## Table: surface energy and mean nearest-neighbour distance of films that contain tellurium

The following table covers 15 films that contain tellurium. It shows their calculated surface energy and mean nearest-neighbour distance, obtained with PET-OMAD-S in UPET.

| crystal | crystal structure | film | surface energy (J/m²) | mean nearest-neighbour distance (Å) |
|---|---|---|---|---|
| PdPtTe2(11-20) | R3m | 4.0 Å | 0.640 | 2.54 |
| Cd5TeSe2S2(100) | Imm2 | 8.6 Å | 0.319 | 2.54 |
| Mg4TeSe3(11-20) | R3m | 10.8 Å | 0.410 | 2.55 |
| ReTe2(110) | Pa-3 | 9.2 Å | 0.856 | 2.61 |
| GeSb2Te2Se2(11-20) | R-3m | 8.5 Å | 0.297 | 2.67 |
| Hg5Te3Se2(11-20) | R3m | 9.0 Å | 0.136 | 2.67 |
| Cd2HgTe2Se(11-20) | P3m1 | 9.0 Å | 0.213 | 2.69 |
| Sc2GeTe3Se(010) | Imm2 | 5.8 Å | 0.254 | 2.70 |
| Nb3Te4(0001) | P6_3/m | 5.5 Å | 0.839 | 2.71 |
| SnPbTeS(11-20) | R3m | 8.6 Å | 0.285 | 2.75 |
| MgCdHgTe3(010) | Imm2 | 9.2 Å | 0.242 | 2.76 |
| CdTe(110) | zinc blende | 20.6 Å | 0.259 | 2.79 |
| SrCaTeS(11-20) | R3m | 8.8 Å | 0.664 | 2.84 |
| InTe(001) | rock salt | 15.7 Å | 0.218 | 3.04 |
| SrTe(110) | rock salt | 14.0 Å | 0.606 | 3.23 |

A useful pair is Cd2HgTe2Se(11-20) and Nb3Te4(0001). Their mean nearest-neighbour distance is almost equal (2.69 Å and 2.71 Å), but the surface energy is 0.213 J/m² for Cd2HgTe2Se(11-20) and 0.839 J/m² for Nb3Te4(0001). The mean nearest-neighbour distance and the surface energy show no clear relation in this table.